Using SevenNet with SevenNet-l3i5+D3(BJ), the elastic constant C12, elastic constant C44 and mean nearest-neighbour distance were calculated for 12 crystals of space group I4/mmm, and the results are collected below.

```
crystal       C12 (GPa)  C44 (GPa)  mean nearest-neighbour distance (Å)
Na2La2Si3O10         96       59.3                                 1.89
HgBr                 16        5.7                                 2.60
HgF                  31        6.8                                 2.19
Sr4Sb2O              30       14.9                                 2.82
HgI                  19        6.2                                 2.73
Sc4AlN5             119      154.0                                 2.12
Sc4InN5             117      120.0                                 2.23
Zr4HfO10            228       64.5                                 2.21
Cd3Br4F2             23        3.4                                 2.44
Li2MgSb2O7           69       52.9                                 2.02
Cs2SnI4Br2            8        6.2                                 3.06
HgCl                 14        4.6                                 2.47
```

- A larger mean nearest-neighbour distance is, for the most part, accompanied by a lower elastic constant C12.
- The tendency does not hold for Sr4Sb2O and HgCl. Although Sr4Sb2O has a larger mean nearest-neighbour distance (2.82 Å, against 2.47 Å for HgCl), its elastic constant C12 of 30 GPa is higher than the 14 GPa of HgCl.
- A further exception concerns Zr4HfO10 and Na2La2Si3O10. Zr4HfO10 has the larger mean nearest-neighbour distance (2.21 Å against 1.89 Å), yet its elastic constant C12 (228 GPa) is higher than that of Na2La2Si3O10 (96 GPa).
- In terms of mean nearest-neighbour distance, Cs2SnI4Br2 (3.06 Å) and Na2La2Si3O10 (1.89 Å) mark the two ends of the range.
- A close agreement in mean nearest-neighbour distance between HgF (2.19 Å) and Zr4HfO10 (2.21 Å) is not reflected in their elastic constant C12, which is 31 GPa for HgF and 228 GPa for Zr4HfO10.